**Crystals that contain boron compared by static permittivity, maximum zone-centre phonon frequency without LO shift, minimum direct gap and electronic permittivity**

The following table gives calculated static permittivity, maximum zone-centre phonon frequency without LO shift, minimum direct gap and electronic permittivity for 6 crystals that contain boron. The calculations used PBE+D3(BJ) and were carried out in VASP.

| crystal | static relative permittivity | max. phonon at Γ, no LO shift (cm⁻¹) | minimum direct gap (eV) | electronic relative permittivity |
|---|---|---|---|---|
| MgB2F8 (P-3m1) | 4 | 1202 | 8.32 | 1.80 |
| BN (wurtzite) | 7 | 1122 | 8.30 | 4.61 |
| BP (zinc blende) | 9 | 821 | 3.43 | 9.18 |
| AlBPN (R3m) | 10 | 853 | 1.72 | 7.16 |
| AlB2PN2 (Cm) | 10 | 1379 | 1.90 | 5.90 |
| BSb (zinc blende) | 12 | 600 | 2.66 | 11.19 |

Of the crystals listed, AlB2PN2 has the highest maximum zone-centre phonon frequency without LO shift (1379 cm⁻¹) and BSb has the lowest maximum zone-centre phonon frequency without LO shift (600 cm⁻¹). Sorting by electronic permittivity and by maximum zone-centre phonon frequency without LO shift gives broadly opposite orders, since crystals with a higher electronic permittivity tend to have a lower maximum zone-centre phonon frequency without LO shift. AlB2PN2 and MgB2F8 go against this tendency. The electronic permittivity of AlB2PN2 (5.90) is higher than that of MgB2F8 (1.80), yet its maximum zone-centre phonon frequency without LO shift (1379 cm⁻¹) is higher than the maximum zone-centre phonon frequency without LO shift of MgB2F8 (1202 cm⁻¹).